# Calculated mean nearest-neighbour distances of crystals that contain lanthanum

We report the mean nearest-neighbour distances of 10 crystals that contain lanthanum, calculated at the r2SCAN level with VASP 6.6.1. The mean atomic mass listed in the table is obtained from the composition alone and not from the calculations.

\begin{tabular}{lrr}
\hline
crystal & mean nearest-neighbour distance (Å) & mean atomic mass (u) \\
\hline
La4NiO8 (Cmmm) & 2.09 & 57.1 \\
LaSc3O6 (Imm2) & 2.09 & 37.0 \\
La2YScO6 (P3m1) & 2.29 & 50.8 \\
La2TeSO2 (Aem2) & 2.42 & 78.2 \\
LaPtSi (I4\_1md) & 2.69 & 120.7 \\
La3Ni2 (R-3) & 2.83 & 106.8 \\
La3Pt3Sb4 (I-43d) & 2.88 & 148.9 \\
La2MgCu2 (P4/mbm) & 2.93 & 85.8 \\
LaBi (rock salt) & 3.33 & 173.9 \\
Sr3LaBi2 (Immm) & 3.44 & 136.6 \\
\hline
\end{tabular}

Comparing La3Pt3Sb4 with La2MgCu2, the mean nearest-neighbour distance is almost unchanged (2.88 Å and 2.93 Å), yet the mean atomic mass separates them clearly, with 148.9 u and 85.8 u. On the whole, the data show a positive tendency, with a higher mean atomic mass mostly found alongside a larger mean nearest-neighbour distance. La2MgCu2 and LaPtSi run counter to this tendency. The mean nearest-neighbour distance of La2MgCu2 (2.93 Å) exceeds that of LaPtSi (2.69 Å), whereas the mean atomic mass of La2MgCu2 (85.8 u) is lower than that of LaPtSi (120.7 u).